Results for crystals of four elements: band gap, density of states near the Fermi level and volume per atom

The table lists 9 crystals of four elements with their band gap, density of states near the Fermi level and volume per atom, all calculated with LAK in VASP.

| crystal | band gap (eV) | DOS within 0.2 eV of the Fermi level (states/eV per atom) | volume per atom (Å³) |
|---|---|---|---|
| InAuPd3Sn (P3m1) | 0.000 | 0.41 | 18.5 |
| TiCu2AgW (I4mm) | 0.000 | 0.85 | 15.3 |
| Ti2NbNi2Si3 (Pm) | 0.000 | 0.78 | 14.4 |
| Ti4AlGeC2 (P-6m2) | 0.000 | 0.38 | 13.9 |
| TiCo3Ir3Mo (P-4m2) | 0.000 | 0.52 | 13.3 |
| KYNb2O6 (I-42m) | 0.000 | 0.41 | 12.9 |
| ZrHf4C4N (R3m) | 0.000 | 0.14 | 12.6 |
| Hf2NbCN2 (Imm2) | 0.000 | 0.29 | 11.8 |
| TiCrCN (P4/mmm) | 0.000 | 0.10 | 9.8 |

In most cases a crystal whose density of states near the Fermi level is higher than another's also has a volume per atom that is larger. Compare Ti2NbNi2Si3 and InAuPd3Sn: the density of states near the Fermi level is 0.78 states/eV per atom for Ti2NbNi2Si3 and 0.41 states/eV per atom for InAuPd3Sn, while the volume per atom is 14.4 Å³ and 18.5 Å³. So here the higher density of states near the Fermi level goes with the smaller volume per atom. No crystal here has a volume per atom above that of InAuPd3Sn, which is 18.5 Å³, and none has one below that of TiCrCN, which is 9.8 Å³. The mean volume per atom is 11.4 Å³ for the 3 crystals that contain nitrogen and 14.7 Å³ for those that do not.